The following values of density, elastic constant C12 and shear modulus for 12 crystals of space group P3m1 are calculated, not measured. The calculations used MACE-MPA-0 as implemented in MACE.

```
crystal,density (g/cm³),C12 (GPa),shear modulus (GPa)
VSi3C4,3.53,124.30,103.89
AlIn5As2P4,4.56,53.53,27.12
Ga3SbP2,4.60,39.67,32.18
Mg2Zn3CdTe6,4.77,31.84,15.89
AlGa2InSb4,5.10,35.17,23.26
MgZn4CdO6,5.24,93.00,33.34
Zn2SeO,5.30,71.03,16.30
TiNb2GeC4,5.60,139.45,33.13
MgHg3S3O,6.49,46.33,12.67
TaNbCo8Mo2,10.37,159.88,86.02
TaWMo2C4,11.84,257.32,151.37
CoCu3Pt2,13.21,138.46,70.54
```

There is a broad tendency for the shear modulus and the elastic constant C12 to rise together, with some exceptions. Compare Ga3SbP2 and Zn2SeO: the shear modulus is higher for Ga3SbP2 (32.18 GPa as opposed to 16.30 GPa), yet the elastic constant C12 of Ga3SbP2 is lower, at 39.67 GPa against 71.03 GPa. Comparing VSi3C4 with TiNb2GeC4 gives a further exception. Although the shear modulus is higher for VSi3C4 (103.89 GPa) than for TiNb2GeC4 (33.13 GPa), the elastic constant C12 of VSi3C4 (124.30 GPa) is lower than that of TiNb2GeC4 (139.45 GPa).